Calculations with MACE-MPA-0 in MACE yield the Poisson's ratio and elastic constant C33 of the 17 crystals of space group P4/mmm in the table.

```json
[
  {"crystal": "VCuSO2", "Poisson's ratio": 0.299, "C33 (GPa)": 137.6},
  {"crystal": "GeSnSeS", "Poisson's ratio": 0.310, "C33 (GPa)": 146.3},
  {"crystal": "ZrVAl6", "Poisson's ratio": 0.277, "C33 (GPa)": 173.8},
  {"crystal": "Nb2FeRu", "Poisson's ratio": 0.401, "C33 (GPa)": 241.8},
  {"crystal": "TiAl2PbO6", "Poisson's ratio": 0.286, "C33 (GPa)": 264.5},
  {"crystal": "Co2NiCu", "Poisson's ratio": 0.291, "C33 (GPa)": 277.2},
  {"crystal": "ZrRu2Mo", "Poisson's ratio": 0.361, "C33 (GPa)": 281.2},
  {"crystal": "Sr3Ti2NbO9", "Poisson's ratio": 0.264, "C33 (GPa)": 313.2},
  {"crystal": "ZrHfSiC", "Poisson's ratio": 0.240, "C33 (GPa)": 340.1},
  {"crystal": "Ti5Ru3", "Poisson's ratio": 0.308, "C33 (GPa)": 349.0},
  {"crystal": "HfTaSi2", "Poisson's ratio": 0.266, "C33 (GPa)": 349.2},
  {"crystal": "Al6RhIr5", "Poisson's ratio": 0.311, "C33 (GPa)": 357.1},
  {"crystal": "NaNb2FeO6", "Poisson's ratio": 0.314, "C33 (GPa)": 362.5},
  {"crystal": "YSc2GaN4", "Poisson's ratio": 0.246, "C33 (GPa)": 364.4},
  {"crystal": "HfNbV2N4", "Poisson's ratio": 0.314, "C33 (GPa)": 386.5},
  {"crystal": "FePt2Mo", "Poisson's ratio": 0.292, "C33 (GPa)": 411.7},
  {"crystal": "HfNbN2", "Poisson's ratio": 0.356, "C33 (GPa)": 546.1}
]
```

At the extremes of Poisson's ratio stand Nb2FeRu with 0.401 and ZrHfSiC with 0.240. Across these crystals, the elastic constant C33 gives no clear indication of the Poisson's ratio.

Although the elastic constant C33 of Co2NiCu (277.2 GPa) is close to that of ZrRu2Mo (281.2 GPa), their Poisson's ratio differs clearly: 0.291 against 0.361. Among the crystals, 3 contain ruthenium. Their mean Poisson's ratio is 0.357, that of the others 0.290. Whether every one of these crystals can be made is not settled by such calculations. Some exist only on paper.